**Calculated band gap and maximum atomic spin moment for crystals that contain oxygen**

The numbers below are calculated, not measured: band gap and maximum atomic spin moment for 12 crystals that contain oxygen, obtained with revTPSS in VASP. Before these calculations, the structures had been relaxed with a different method, r2SCAN. The mean atomic mass isn't a calculated result. It follows directly from the chemical formula.

\begin{tabular}{lrrrr}
\hline
crystal & structure & band gap (eV) & mean atomic mass (u) & max. spin moment of an atom (μB) \\
\hline
MnH4Br2O2 & C2/m & 2.115 & 27.86 & 4.450 \\
TiMnO3 & R-3 & 1.586 & 30.16 & 4.379 \\
FePO4 & P6\_422 & 1.302 & 25.14 & 3.995 \\
MnO2 & Fd-3m & 0.781 & 28.98 & 2.844 \\
AlFe2BiO6 & R3 & 0.742 & 44.36 & 3.779 \\
Na4FeO3 & Cc & 0.712 & 24.48 & 3.359 \\
VCdO3 & Cmmm & 0.367 & 42.27 & 1.020 \\
HfVO4 & P-4m2 & 0.000 & 48.90 & 1.042 \\
VO2 & P4\_2/mnm & 0.000 & 27.65 & 1.043 \\
MnHO2 & Cmcm & 0.000 & 21.99 & 3.789 \\
Sc2FeRuO6 & R3 & 0.000 & 34.28 & 3.733 \\
VO2 & P2\_1/c & 0.000 & 27.65 & 1.030 \\
\hline
\end{tabular}

Splitting the table helps here: 4 crystals contain vanadium, with a mean band gap of 0.092 eV, while the others average 0.905 eV. As a rough rule, crystals with a larger maximum atomic spin moment here also tend to have a larger band gap, though not in every case. Compare MnHO2 with MnO2. Although MnHO2 has the larger maximum atomic spin moment, 3.789 μB against 2.844 μB, its band gap of 0.000 eV is smaller than that of MnO2, 0.781 eV.